**Exercise: comparing mean nearest-neighbour distance and Fermi velocity across crystals that contain tellurium**

The values in the table are not measured but calculated: mean nearest-neighbour distance and Fermi velocity for 7 crystals that contain tellurium, obtained with PBE+rVV10L in VASP 6.6.1.

```
crystal,mean nearest-neighbour distance (Å),mean Fermi velocity (×10⁵ m/s)
TiTeO (P3m1),2.280,1.885
IrTeO (P3m1),2.363,2.331
TiTeS (P3m1),2.538,2.968
HfTeS (P3m1),2.660,3.700
HfTe2 (CdI2 type),2.888,4.704
CdTe (rock salt),3.044,5.571
RhTe2 (CdI2 type),2.661,6.216
```

The highest Fermi velocity in the table is that of RhTe2, at 6.216 ×10⁵ m/s. At the other end stands TiTeO, with 1.885 ×10⁵ m/s. As a rule, the mean nearest-neighbour distance and the Fermi velocity rise together here, although the rule need not hold for every pair.

Not every pair follows this. Although HfTe2 has a larger mean nearest-neighbour distance than RhTe2 (2.888 Å against 2.661 Å), its Fermi velocity is lower (4.704 ×10⁵ m/s against 6.216 ×10⁵ m/s). An almost equal mean nearest-neighbour distance does not guarantee a similar Fermi velocity. HfTeS and RhTe2 have mean nearest-neighbour distances of 2.660 Å and 2.661 Å, yet Fermi velocities of 3.700 ×10⁵ m/s and 6.216 ×10⁵ m/s.